## Log entry, films that contain germanium: band gap, electron affinity and ionisation energy

For this entry we calculated the band gap, electron affinity and ionisation energy of 12 films that contain germanium, using HSE06 as implemented in VASP. Before these calculations, all structures had been relaxed with PBEsol.

| crystal | crystal structure | film | band gap (eV) | electron affinity (eV) | ionisation energy (eV) |
|---|---|---|---|---|---|
| GeTe(11-20) | R3m | 6.2 Å | 0.78 | 4.197 | 4.97 |
| GeSn2Te2S(11-20) | P3m1 | 8.4 Å | 1.00 | 3.867 | 4.87 |
| Ge3TeSeS(11-20) | P3m1 | 7.9 Å | 1.11 | 3.884 | 4.99 |
| Ge3Te2S(010) | Cm | 8.1 Å | 1.14 | 3.913 | 5.05 |
| Ge2TeS(010) | Cm | 8.0 Å | 1.21 | 3.897 | 5.10 |
| MgGeAs2(110) | I-42d | 8.4 Å | 1.49 | 4.130 | 5.62 |
| SiGe4Sn(010) | Imm2 | 8.2 Å, H-capped | 1.51 | 3.242 | 4.75 |
| Si3GeSn2(100) | Imm2 | 4.1 Å, H-capped | 2.18 | 3.103 | 5.28 |
| GeSnO4(001) | – | 8 Å, O at the surface | 2.53 | 5.987 | 8.52 |
| ZnGeN2(010) | Pna2_1 | 6.4 Å | 2.84 | 3.938 | 6.77 |
| TiGeO4(001) | P2_1/c | 7.4 Å | 3.62 | 4.149 | 7.76 |
| SiGeO4(110) | I4_1md | 4.3 Å | 5.01 | 4.935 | 9.95 |

- The band gap ranges from 0.78 eV for GeTe(11-20) up to 5.01 eV for SiGeO4(110).
- There is a rough trend in the table: a higher ionisation energy mostly comes with a larger band gap.
- Take Ge3TeSeS(11-20) (ionisation energy 4.99 eV, band gap 1.11 eV) and SiGe4Sn(010) (ionisation energy 4.75 eV, band gap 1.51 eV). The first has the higher ionisation energy, but its band gap is smaller, which goes against the trend.
- The 3 crystals that contain oxygen have a mean band gap of 3.72 eV. The others average 1.47 eV.